The density of states near the Fermi level and work function of 7 films with (001) faces are shown below. They were computed with PySCF at the PBE level. Before the calculations, all structures were relaxed with PBEsol.

```
crystal,crystal structure,film,DOS within 0.2 eV of the Fermi level (states/eV per atom),work function (eV)
NbPSe(001),Immm,18.6 Å,0.50,5.08
WP(001),Pnma,9.3 Å,0.53,4.95
MoGe2(001),I4/mmm,8.2 Å,0.69,4.54
ZrHfAu(001),–,"12 Å, Zr at the surface",1.14,4.07
Hf2Ag(001),I4/mmm,17.7 Å,1.06,3.88
Ta(001),bcc,16.4 Å,1.09,3.84
Pb(001),–,"7 Å, Pb at the surface",0.81,3.71
```

The lowest density of states near the Fermi level is found for NbPSe(001), with 0.50 states/eV per atom. The highest is found for ZrHfAu(001), with 1.14 states/eV per atom. Most crystals with a larger work function show a lower density of states near the Fermi level. ZrHfAu(001) goes against this tendency when set beside Pb(001). Its work function is larger (4.07 eV against 3.71 eV). Its density of states near the Fermi level is higher (1.14 states/eV per atom against 0.81 states/eV per atom).